Calculations with PBEsol in VASP 6.6.1 supply the band gap and longitudinal speed of sound of 12 crystals that contain cadmium, and the table collects the results.

| crystal | band gap (eV) | longitudinal speed of sound (km/s) |
|---|---|---|
| La2CdSiO6 (R-3) | 3.727 | 5.61 |
| MgSc4CdO8 (F-43m) | 3.533 | 7.51 |
| CaCdSi2O6 (C2/c) | 3.519 | 6.03 |
| Cd3PbF8 (Pm-3m) | 2.702 | 4.44 |
| CsCdCl3 (cubic perovskite) | 1.666 | 3.74 |
| ZnCdSi2As4 (I-4) | 0.817 | 4.96 |
| BeCd3TeSe3 (P3m1) | 0.786 | 3.73 |
| Cd3HgS4 (P-4m2) | 0.561 | 3.90 |
| MgCd5Te4Se2 (P3m1) | 0.422 | 3.35 |
| SrCd2Bi2 (P-3m1) | 0.000 | 2.64 |
| Cd6SeS5 (P-3m1) | 0.000 | 4.57 |
| Mg2ZnCdTeSO2 (Pm) | 0.000 | 3.46 |

Averaged over the 4 crystals that contain oxygen, the band gap comes to 2.695 eV. The remaining crystals give a mean of 0.869 eV. Crystals with a higher longitudinal speed of sound tend to have a larger band gap as well, although this is a tendency rather than a strict rule. Compare Cd6SeS5 with BeCd3TeSe3: Cd6SeS5 has the higher longitudinal speed of sound, 4.57 km/s against 3.73 km/s, while its band gap of 0.000 eV is smaller than the 0.786 eV of BeCd3TeSe3. Likewise, ZnCdSi2As4 has a higher longitudinal speed of sound than Cd3PbF8, at 4.96 km/s compared with 4.44 km/s, and yet the band gap of ZnCdSi2As4 (0.817 eV) is smaller than that of Cd3PbF8 (2.702 eV).